**Phosphorus-doped crystals and their change in volume per atom and substitution energy**

The table lists the change in volume per atom and substitution energy of 12 phosphorus-doped crystals. All values were calculated with r2SCAN in the unnamed code.

<table>
<tr><th>crystal</th><th>crystal structure</th><th>defect</th><th>change in volume (%)</th><th>substitution energy (eV)</th></tr>
<tr><td>Hf5C2N3</td><td>R-3m</td><td>P-doped, cell of 30 atoms</td><td>3.363</td><td>2.89</td></tr>
<tr><td>Zn5HgSeS5</td><td>P3m1</td><td>P-doped, cell of 48 atoms</td><td>0.012</td><td>2.48</td></tr>
<tr><td>GaTlTeSe</td><td>Ama2</td><td>P-doped, cell of 32 atoms</td><td>−1.778</td><td>2.10</td></tr>
<tr><td>Al6C3N2</td><td>R-3m</td><td>P-doped, cell of 44 atoms</td><td>2.647</td><td>1.59</td></tr>
<tr><td>ZnHg3Se2S2</td><td>Pmm2</td><td>P-doped, cell of 32 atoms</td><td>−0.274</td><td>1.39</td></tr>
<tr><td>HgS</td><td>zinc blende</td><td>P-doped, cell of 32 atoms</td><td>−0.367</td><td>1.37</td></tr>
<tr><td>W2MoN3</td><td>R32</td><td>P-doped, cell of 24 atoms</td><td>3.987</td><td>0.93</td></tr>
<tr><td>CuAsS</td><td>Pnma</td><td>P-doped, cell of 24 atoms</td><td>−0.058</td><td>0.75</td></tr>
<tr><td>Ga2SbAs</td><td>R3m</td><td>P-doped, cell of 28 atoms</td><td>−0.794</td><td>0.07</td></tr>
<tr><td>Si5Pb3</td><td>Pmm2</td><td>P-doped, cell of 32 atoms</td><td>0.776</td><td>−0.23</td></tr>
<tr><td>Si5C</td><td>I-4m2</td><td>P-doped, cell of 54 atoms</td><td>−0.433</td><td>−0.27</td></tr>
<tr><td>Si2Ge2SnC</td><td>Cm</td><td>P-doped, cell of 36 atoms</td><td>2.817</td><td>−2.48</td></tr>
</table>

There is no clear link between the substitution energy and the change in volume per atom in these data. The mean change in volume per atom is 3.332 % for the 3 crystals that contain nitrogen, and −0.011 % for the rest. The change in volume per atom is largest for P-doped W2MoN3, 3.987 %, and smallest for P-doped GaTlTeSe, −1.778 %.